Using VASP 6.6.1 with PBEsol, we calculated the volume per atom, minimum optical phonon frequency, maximum zone-centre phonon frequency without LO shift and minimum direct gap of 11 crystals that contain phosphorus. The table summarizes the values.

```
crystal,structure,volume per atom (Å³),min. optical phonon at Γ (cm⁻¹),"max. phonon at Γ, no LO shift (cm⁻¹)",minimum direct gap (eV)
Li6PClO5,F-43m,10.66,-101.27,1011,5.5
AlGa5As4P2,Pmm2,21.82,56.00,390,1.0
Al3In2AsP4,Imm2,22.72,59.13,434,1.4
CaSiAsP,I2_12_12_1,22.22,59.46,493,1.2
Al6As5P,Pm,22.49,65.00,414,1.3
LiZnPS4,I-4,20.81,79.18,543,3.0
Al2InP3,I-4m2,21.98,83.97,428,1.7
AlGa2P2N,Imm2,16.59,89.52,528,0.4
Ga2PN,Pmc2_1,15.30,91.52,577,0.2
AlB4P4N,R3m,11.52,122.67,893,1.9
B2SbP,P-4m2,14.49,200.40,704,0.6
```

The maximum zone-centre phonon frequency without LO shift and the volume per atom mostly move in opposite directions. A crystal with a higher maximum zone-centre phonon frequency without LO shift usually has a smaller volume per atom. Compare Al3In2AsP4 and AlGa5As4P2: the maximum zone-centre phonon frequency without LO shift is higher for Al3In2AsP4 (434 cm⁻¹ as opposed to 390 cm⁻¹), yet the volume per atom of Al3In2AsP4 is larger, at 22.72 Å³ against 21.82 Å³.

Splitting the table by whether the crystals contain arsenic gives 4 crystals with a mean volume per atom of 22.31 Å³, and a mean of 15.91 Å³ for the rest. The largest volume per atom in the table belongs to Al3In2AsP4 (22.72 Å³), and the smallest belongs to Li6PClO5 (10.66 Å³).

The phonon table lists imaginary frequencies as negative numbers. A structure with one or more of them is not stable in the form shown.